**Computed mean nearest-neighbour distance and density of crystals of three elements**

The following table covers 12 crystals of three elements and gives their mean nearest-neighbour distance and density as calculated with PET-OMat-S in UPET. The mean atomic mass does not come from the calculations. It follows directly from the formula.

```
crystal           mean nearest-neighbour distance (Å)  mean atomic mass (u)  density (g/cm³)
SnPbTe2 (Pmma)                                   3.24                 145.3             6.94
Zn4Se3S (P-6m2)                                  2.40                  66.3             4.56
Ti3SiGe4 (P-43m)                                 2.47                  57.8             3.91
Hf3TaFe8 (P3m1)                                  2.56                  96.9            11.76
Mg2Ni3P (R-3m)                                   2.43                  42.6             5.49
TaGaSe4 (Cmmm)                                   2.53                  94.4             6.30
Si8GeSn3 (P1)                                    2.42                  54.5             3.77
YNbMo4 (F-43m)                                   2.85                  94.3             8.46
GaB4N5 (R3m)                                     1.57                  18.3             4.35
BiSbO4 (I4_1/a)                                  2.01                  65.8             7.79
HfTiN2 (Pmmn)                                    2.17                  63.6             9.81
Ti2AlBi (Pmma)                                   2.87                  82.9             7.19
```

The mean nearest-neighbour distance ranges from 1.57 Å for GaB4N5 up to 3.24 Å for SnPbTe2. A higher mean atomic mass usually goes with a larger mean nearest-neighbour distance in this set. Compare BiSbO4 and Mg2Ni3P. The mean atomic mass of BiSbO4 is higher, 65.8 u against 42.6 u, yet its mean nearest-neighbour distance of 2.01 Å is smaller than the 2.43 Å of Mg2Ni3P.